Computed elastic constant C11 and Young's modulus for crystals that contain scandium

For 11 crystals that contain scandium, the elastic constant C11 and Young's modulus were calculated with PET-OMAD-S using UPET 0.3.1 and are given below.

| crystal | C11 (GPa) | Young's modulus (GPa) |
|---|---|---|
| Sc2Se3 (R-3c) | 99 | 79.25 |
| ScTi6Mo (P-6m2) | 158 | 76.40 |
| ScSb (rock salt) | 167 | 92.57 |
| ScAl2InN4 (I-4) | 222 | 173.40 |
| ScInO3 (P6_3/mmc) | 261 | 164.22 |
| ScPt2 (cubic Laves) | 271 | 229.29 |
| Sc3GaN4 (Pm-3m) | 383 | 362.10 |
| Sc8AlInN10 (R-3m) | 393 | 333.36 |
| Sc4AlN5 (I4/mmm) | 425 | 390.06 |
| Sc3NbN4 (Pm-3m) | 500 | 420.46 |
| ScTi3N4 (Pm-3m) | 549 | 434.49 |

In this set, Sc2Se3 has the lowest elastic constant C11, 99 GPa, and ScTi3N4 the highest, 549 GPa. As a tendency, the elastic constant C11 is higher for the crystals with a higher Young's modulus. Sc2Se3 does not follow this tendency: its Young's modulus is higher than that of ScTi6Mo (79.25 GPa compared with 76.40 GPa), yet its elastic constant C11 is lower (99 GPa compared with 158 GPa). Averaged over the 6 crystals that contain nitrogen, the elastic constant C11 is 412 GPa, compared with 191 GPa for the rest.